## Table of transverse speed of sound, shear modulus, longitudinal speed of sound and mean nearest-neighbour distance for crystals of three elements

Below are calculated transverse speed of sound, shear modulus, longitudinal speed of sound and mean nearest-neighbour distance for 11 crystals of three elements. The values come from Stillinger-Weber calculations run in LAMMPS 22 Jul 2025.

| crystal | structure | transverse speed of sound (km/s) | shear modulus (GPa) | longitudinal speed of sound (km/s) | mean nearest-neighbour distance (Å) |
|---|---|---|---|---|---|
| CdZnS2 | P3m1 | 2.907 | 38.3 | 5.4 | 2.39 |
| Zn6TeS5 | P31m | 2.553 | 28.8 | 5.1 | 2.38 |
| ZnCd3S4 | P-43m | 2.870 | 38.6 | 5.0 | 2.44 |
| Zn4Te3Se | Amm2 | 2.162 | 26.1 | 4.2 | 2.55 |
| Cd5Se4S | R3m | 2.432 | 33.0 | 4.2 | 2.59 |
| Zn4Te3Se | R3m | 2.150 | 25.8 | 4.2 | 2.57 |
| ZnHg4S5 | I-4m2 | 1.750 | 21.8 | 3.8 | 2.48 |
| Zn3Cd2Te5 | R3m | 1.889 | 20.6 | 3.6 | 2.67 |
| Hg2SeS | P6_3mc | 1.632 | 21.3 | 3.3 | 2.56 |
| Hg2TeS | R3m | 1.419 | 16.1 | 3.0 | 2.60 |
| Hg7Te5S2 | Cm | 1.399 | 15.8 | 2.9 | 2.66 |

Across the table, transverse speed of sound and shear modulus largely rise together. CdZnS2 has a higher transverse speed of sound than ZnCd3S4, 2.907 km/s against 2.870 km/s, but a lower shear modulus, 38.3 GPa against 38.6 GPa. This runs against the trend. Splitting the table into the 4 crystals that contain mercury and the rest gives mean shear moduli of 18.8 GPa and 30.2 GPa. ZnCd3S4 has the highest shear modulus in the table (38.6 GPa), and Hg7Te5S2 has the lowest shear modulus (15.8 GPa).